Films with (11-20) faces: work function, mean nearest-neighbour distance and surface energy

The table below lists the work function, mean nearest-neighbour distance and surface energy of 16 films with (11-20) faces, all calculated with PBEsol in GPAW 26.7.0.

| crystal | crystal structure | film | work function (eV) | mean nearest-neighbour distance (Å) | surface energy (J/m²) |
|---|---|---|---|---|---|
| WMoC2(11-20) | P-6m2 | 4.3 Å | 4.472 | 2.0709 | 4.0 |
| ZnSnTeC(11-20) | R3m | 5.6 Å | 4.073 | 2.1164 | −0.3 |
| AlB2(11-20) | P6/mmm | 10.5 Å | 4.755 | 1.9141 | 2.3 |
| Ag3Pd(11-20) | P-6m2 | 7.1 Å | 4.404 | 2.7271 | 1.4 |
| TaNbC(11-20) | P3m1 | 4.7 Å | 3.578 | 2.0915 | 3.5 |
| Ca2Y2As2C(11-20) | P-6m2 | 10.4 Å | 3.249 | 2.5882 | 0.8 |
| TiTaC2(11-20) | R-3m | 7.7 Å | 3.995 | 2.1139 | 3.8 |
| Nb2AlC(11-20) | P6_3/mmc | 7.7 Å | 3.609 | 2.2768 | 2.9 |
| VGe2B(11-20) | P3m1 | 7.2 Å | 4.668 | 2.1099 | 0.3 |
| PtTe2(11-20) | CdI2 type | 10.1 Å | 4.861 | 2.6016 | 0.9 |
| Tl(11-20) | hcp | 6.9 Å | 3.811 | 3.1982 | 0.4 |
| YAl2Ge2(11-20) | P-3m1 | 6.4 Å | 3.991 | 2.6153 | 1.0 |
| IrMo(11-20) | WC type | 8.3 Å | 4.575 | 2.6019 | 3.4 |
| Ba2Ag2CS(11-20) | P-6m2 | 6.4 Å | 3.109 | 2.5568 | 0.6 |
| Si3Ge2C(11-20) | P3m1 | 7.3 Å | 4.687 | 2.1421 | 0.7 |
| CoNiSi4(11-20) | R-3m | 3.8 Å | 4.733 | 2.2848 | 1.7 |

No crystal here exceeds PtTe2(11-20) in work function, which reaches 4.861 eV, and none falls below Ba2Ag2CS(11-20), at 3.109 eV. The mean nearest-neighbour distance does not appear to follow the work function in any clear way for this set of crystals.

The 8 crystals that contain carbon have a mean work function of 3.847 eV, while the rest average 4.475 eV. The crystals WMoC2(11-20) and Ag3Pd(11-20) have nearly the same work function, 4.472 eV and 4.404 eV, yet their mean nearest-neighbour distance differs clearly: 2.0709 Å against 2.7271 Å.